Electron affinity and band gap computed for films with (110) faces

The table below lists the electron affinity and band gap of 7 films with (110) faces, all calculated with PBE in PySCF. The crystal structures had been relaxed beforehand with LDA.

| crystal | crystal structure | film | electron affinity (eV) | band gap (eV) |
|---|---|---|---|---|
| In5Sb3P2(110) | – | 11 Å, P at the surface | 4.32 | 0.39 |
| In5Sb3As2(110) | – | 11 Å, As at the surface | 3.95 | 0.54 |
| PbSe(110) | rock salt | 17.4 Å | 3.82 | 0.64 |
| AgInTe2(110) | I-42d | 9.0 Å | 3.92 | 1.13 |
| InAs(110) | zinc blende | 4.3 Å | 3.40 | 1.54 |
| CsTl2Cl3(110) | – | 8 Å, Tl at the surface | 3.76 | 2.31 |
| CsCl(110) | – | 8 Å, Cs at the surface | 0.80 | 4.55 |

Across the table, the electron affinity ranges from 0.80 eV for CsCl(110) to 4.32 eV for In5Sb3P2(110). As a rule, though not in every case, the crystals with a larger electron affinity are those with a smaller band gap. AgInTe2(110) and PbSe(110) run against this tendency. Although the electron affinity of AgInTe2(110) is larger, 3.92 eV as against 3.82 eV, its band gap (1.13 eV) is larger than that of PbSe(110) (0.64 eV). The mean electron affinity is 3.90 eV among the 4 crystals that contain indium and 2.79 eV among those that do not.